## Maximum atomic spin moment and formation energy for crystals of space group I-4

For 9 crystals of space group I-4, the table lists maximum atomic spin moment and formation energy as calculated at the PBE level in VASP.

```
crystal     max. spin moment of an atom (μB)  formation energy (eV/atom)
Mn2CoP                                   2.9                       -0.36
Fe2PdAs                                  2.6                       -0.08
Fe2CoB                                   2.3                       -0.21
CrFe2P                                   1.9                       -0.31
BaSrRuSnO6                               1.4                       -1.93
BaRuSnPbO6                               1.4                       -1.52
CaMgNi4O8                                0.7                       -1.35
BaSrCuWO6                                0.6                       -2.25
V2CoP                                    0.0                       -0.61
```

Crystals with a larger maximum atomic spin moment mostly have a higher formation energy as well. BaSrRuSnO6 and V2CoP go against this: BaSrRuSnO6 has the larger maximum atomic spin moment of the two (1.4 μB against 0.0 μB), yet its formation energy is lower (-1.93 eV/atom against -0.61 eV/atom). I find a mean formation energy of -1.76 eV/atom for the 4 crystals that contain oxygen and of -0.31 eV/atom for the remainder.